### Maximum shift of a host atom, maximum gap near the Fermi level and outward shift of the neighbours for a set of point defects in crystals that contain tungsten: calculated values

Listed below are 9 point defects in crystals that contain tungsten together with their maximum shift of a host atom, maximum gap near the Fermi level and outward shift of the neighbours. Each value is the result of a PBE calculation performed in GPAW.

```
crystal  crystal structure                                                     defect  max. shift of a host atom (Å)  max. gap near the Fermi level (eV)  mean outward shift of neighbours (Å)
W2MoSi6               C222  Si vacancy (next to 3 Mo, 5 Si and 2 W), cell of 35 atoms                           0.18                               0.240                                -0.058
WMoO6                 P4/n                         Mo-on-W antisite, cell of 32 atoms                           0.02                               0.356                                -0.008
WTe2                     –                         W vacancy, sheet, cell of 35 atoms                           0.38                               0.469                                -0.029
WS2                      –                         W vacancy, sheet, cell of 35 atoms                           0.08                               0.673                                 0.062
W2MoS6                   –  S vacancy (next to 2 Mo and 1 W), sheet, cell of 26 atoms                           0.07                               0.915                                -0.014
NbReWS6                  –  S vacancy (next to 2 Nb and 1 W), sheet, cell of 26 atoms                           0.08                               1.037                                -0.020
WTeSe                    –                        Te vacancy, sheet, cell of 35 atoms                           0.22                               1.063                                -0.100
WMoS4                    –                  W-on-Mo antisite, sheet, cell of 36 atoms                           0.01                               1.679                                 0.000
WSeS                     –                  S-on-Se antisite, sheet, cell of 36 atoms                           0.05                               1.684                                -0.006
```

Across the table, the maximum shift of a host atom tends to decrease as the outward shift of the neighbours increases, though not in every case. Not every pair follows the trend, however. The W vacancy in WS2 has a larger outward shift of the neighbours than the Mo-on-W antisite in WMoO6, with 0.062 Å compared with -0.008 Å, but its maximum shift of a host atom of 0.08 Å is larger than the 0.02 Å of the Mo-on-W antisite in WMoO6.

Dividing the table into the 5 crystals that contain sulfur and the remainder gives mean maximum shifts of a host atom of 0.06 Å and 0.20 Å, respectively. No crystal in the table exceeds the maximum shift of a host atom of the W vacancy in WTe2, which is 0.38 Å, and none falls below that of the W-on-Mo antisite in WMoS4, which is 0.01 Å.